# Computed band gaps across crystals of space group Fm-3m

The values below are band gaps of 16 crystals of space group Fm-3m, computed with SCAN as implemented in VASP 6.6.1. Before these calculations, all structures had been relaxed with r2SCAN. Unlike the other columns, the mean atomic mass comes directly from the formula, not from the calculations.

```
crystal    band gap (eV)  mean atomic mass (u)
Ca2ZrHfO6           4.03                 44.59
Cs2SnBr6            1.78                 95.99
ZrHfPb2O6           2.68                 78.01
ZrRuPb2O6           0.00                 70.27
Cs2CoF6             1.01                 48.75
Ca3In               0.00                 58.76
BaSrZr2O6           3.78                 50.34
Sr2TiRuO6           0.00                 42.02
HfVF6               2.34                 42.93
K2SnI6              0.25                106.48
K2SeBr6             1.87                 70.73
Sr2TiFeO6           0.00                 37.49
Rb2SeBr6            1.95                 81.04
K2TaBr6             0.00                 82.06
Cs2SeBr6            2.09                 91.58
K2TaI6              0.00                113.39
```

Replacing one element by the next in its group raises the band gap at each step: K2SeBr6 1.87 eV, Rb2SeBr6 1.95 eV, Cs2SeBr6 2.09 eV. No clear tendency links the mean atomic mass of these crystals to their band gap. With 81.04 u and 82.06 u, the mean atomic mass of Rb2SeBr6 and K2TaBr6 is almost equal. Their band gap differs clearly, 1.95 eV for Rb2SeBr6 and 0.00 eV for K2TaBr6. The mean band gap is 3.02 eV among the 3 crystals that contain hafnium and 0.98 eV among the others.